Calculations with PBEsol in the unnamed plane-wave code were carried out for 10 crystals that contain nitrogen. The table gives the resulting product of resistivity and mean free path and shear modulus.

| crystal | structure | resistivity × mean free path (×10⁻¹⁶ Ω m²) | shear modulus (GPa) |
|---|---|---|---|
| InCu2N | R-3m | 8.579 | 28 |
| NbMoN2 | Imm2 | 10.745 | 217 |
| Ti2Mo2CN | I-4m2 | 11.018 | 97 |
| HfTi2N | Cmmm | 17.881 | 98 |
| HfTi2CN2 | I4mm | 9.784 | 196 |
| NbW2CN2 | Cm | 12.225 | 250 |
| Ga2SbAsN2 | P3m1 | 35.818 | 35 |
| Ca3GeN | Pm-3m | 18.673 | 41 |
| ZrHfRuN3 | P3m1 | 12.364 | 166 |
| Zr2VN3 | I4/mmm | 8.155 | 142 |

No clear relation between the shear modulus and the product of resistivity and mean free path can be seen in this table.